**Results for films that contain phosphorus: band gap and surface energy**

Listed in the table are the band gap and surface energy of 15 films that contain phosphorus, computed with PBEsol using the Quantum ESPRESSO 7.5 code.

| crystal | crystal structure | film | band gap (eV) | surface energy (J/m²) |
|---|---|---|---|---|
| ZnGeAsP(11-20) | R3m | 3.9 Å | 1.1 | 0.58 |
| Al3Ga2P4N(010) | Cm | 3.7 Å | 2.3 | 0.73 |
| AlGa4P5(11-20) | R3m | 3.8 Å | 1.8 | 0.72 |
| Al3As2P(100) | I-4m2 | 4.0 Å | 1.9 | 0.71 |
| Al2In3As3P2(11-20) | R3m | 6.2 Å | 0.5 | 0.73 |
| Ga3As2P(010) | Imm2 | 17.8 Å | 0.8 | 0.70 |
| Co2W2BP(010) | Pmn2_1 | 5.8 Å | 0.0 | 3.03 |
| Co2P(001) | Pnma | 13.1 Å | 0.0 | 2.34 |
| NaLiAsPN4(100) | I-4 | 7.4 Å | 0.0 | 1.94 |
| Ta2AsP(100) | Imm2 | 8.4 Å | 0.0 | 2.74 |
| Ru2AsP(100) | Pmn2_1 | 9.6 Å | 0.0 | 1.61 |
| CaIn2P2(11-20) | P6_3/mmc | 8.0 Å | 0.3 | 0.86 |
| HfMoP(10-10) | P-62m | 5.9 Å | 0.0 | 2.51 |
| GaAlP2(001) | Pmmn | 21.6 Å | 0.0 | 0.69 |
| CsTlP2S6(100) | Imm2 | 10.6 Å | 1.6 | 0.10 |

A similar surface energy does not guarantee a similar band gap. AlGa4P5(11-20) has 0.72 J/m² and Al2In3As3P2(11-20) has 0.73 J/m², yet their band gap values are 1.8 eV and 0.5 eV. If you sort the table by surface energy, you will find that a higher surface energy generally means a smaller band gap. One exception is worth pointing out: Al3Ga2P4N(010) has a higher surface energy than GaAlP2(001) (0.73 J/m² against 0.69 J/m²), but its band gap is larger, 2.3 eV compared with 0.0 eV. Taking the mean band gap of the 5 crystals that contain aluminium gives 1.3 eV, and the same mean for all the others gives 0.4 eV.